Maximum gap near the Fermi level and maximum atomic spin moment of magnesium vacancies

For this table we took 9 magnesium vacancies and ran mBJ calculations in VASP 6.6.1 to get their maximum gap near the Fermi level and maximum atomic spin moment. Before any of this, the crystal structures had been relaxed with r2SCAN.

```
crystal,crystal structure,defect,max. gap near the Fermi level (eV),max. spin moment of an atom (μB)
MgH2,rutile,"Mg vacancy, cell of 47 atoms",4.568,0.2
MgCN2,R-3m,"Mg vacancy, cell of 31 atoms",4.519,0.2
KMgF3,cubic perovskite,"Mg vacancy, cell of 39 atoms",10.489,0.3
Mg2SiO4,spinel,"Mg vacancy, cell of 27 atoms",5.618,0.4
Mg5ZnO6,P31m,"Mg vacancy (site 2 of 2), cell of 35 atoms",3.614,0.5
Mg2FeH6,Fm-3m,"Mg vacancy, cell of 35 atoms",1.825,0.6
MgO,wurtzite,"Mg vacancy, cell of 35 atoms",3.869,0.6
MgZnO2,R3m,"Mg vacancy, cell of 27 atoms",2.363,0.7
Mg4HfTiO8,P222_1,"Mg vacancy (site 2 of 3), cell of 27 atoms",1.396,0.8
```

As a tendency rather than a strict rule, the crystals with the larger maximum atomic spin moments had the smaller maximum gaps near the Fermi level. The Mg vacancy in Mg2SiO4 and the Mg vacancy in MgCN2 were among the cases that broke the trend. With 0.4 μB, the Mg vacancy in Mg2SiO4 had a maximum atomic spin moment that was larger than the 0.2 μB of the Mg vacancy in MgCN2, and still its maximum gap near the Fermi level of 5.618 eV was larger than the 4.519 eV of the Mg vacancy in MgCN2. We grouped together the 5 crystals that contain oxygen. Their maximum atomic spin moment averaged 0.6 μB, while the other crystals averaged 0.3 μB.